Computed change in volume per atom and density of states near the Fermi level of selected point defects in crystals that contain platinum

Below are the change in volume per atom and density of states near the Fermi level of 9 point defects in crystals that contain platinum. They were calculated, not measured. The method was PBEsol, and the program was the unnamed code.

\begin{tabular}{lrrrr}
\hline
crystal & crystal structure & defect & change in volume (\%) & DOS within 0.4 eV of the Fermi level (states/eV per atom) \\
\hline
Ti3PtSi4 & Pm & Mo-doped, cell of 32 atoms & -0.355 & 0.61 \\
Pt & fcc & Mg-doped, cell of 27 atoms & -0.161 & 1.33 \\
CoPtO2 & R-3m & F-doped, cell of 28 atoms & 1.260 & 0.38 \\
BaPtSi3 & I4mm & Au-doped, cell of 25 atoms & 0.910 & 0.32 \\
CoPtSiGe & Pmc2\_1 & Ni-doped, cell of 32 atoms & 0.163 & 0.29 \\
Co13Pt3 & P-6m2 & Ga-doped, cell of 48 atoms & -0.520 & 1.03 \\
ThLaPt4Si4 & Cmmm & Ga-doped, cell of 30 atoms & 0.947 & 0.55 \\
Pt3Rh & Cu3Au type & 16.7\% Pd & -0.504 & 1.58 \\
Pt5Rh3 & I4/mmm & Ni-doped, cell of 32 atoms & -0.853 & 1.58 \\
\hline
\end{tabular}

The density of states near the Fermi level and the change in volume per atom tend to move in opposite directions. This holds for most entries. Compare F-doped CoPtO2 with Ni-doped CoPtSiGe. F-doped CoPtO2 has the higher density of states near the Fermi level of the two, 0.38 states/eV per atom against 0.29 states/eV per atom. Its change in volume per atom is still larger, 1.260 % against 0.163 %. This pair is an exception. The change in volume per atom ranges from -0.853 % for Ni-doped Pt5Rh3 to 1.260 % for F-doped CoPtO2.